Table of ionisation energy and electron affinity for single layers

We calculated the ionisation energy and electron affinity of 12 single layers with PBE, using ABINIT, and collected the results in this table. The crystal structures were relaxed with PBEsol before these calculations.

```
crystal    ionisation energy (eV)  electron affinity (eV)
AuBr                         5.83                    5.52
InTe                         5.01                    3.71
GaTe                         5.30                    3.75
AgBr                         6.30                    4.46
AlBN2                        5.25                    1.94
WMoS4                        5.81                    3.99
AlBAs2                       5.08                    3.64
ZrHfSe2S2                    5.69                    5.25
ZnSnI6                       6.10                    5.15
BiSbI6                       6.17                    3.83
PbO                          4.63                    1.98
CuBr                         5.14                    3.52
```

There is a general tendency here: the ionisation energy is mostly higher where the electron affinity is larger. Compare ZrHfSe2S2 with BiSbI6. Although the electron affinity of ZrHfSe2S2 is larger (5.25 eV against 3.83 eV), its ionisation energy is lower, at 5.69 eV against 6.17 eV. The ionisation energy ranges from 4.63 eV for PbO up to 6.30 eV for AgBr.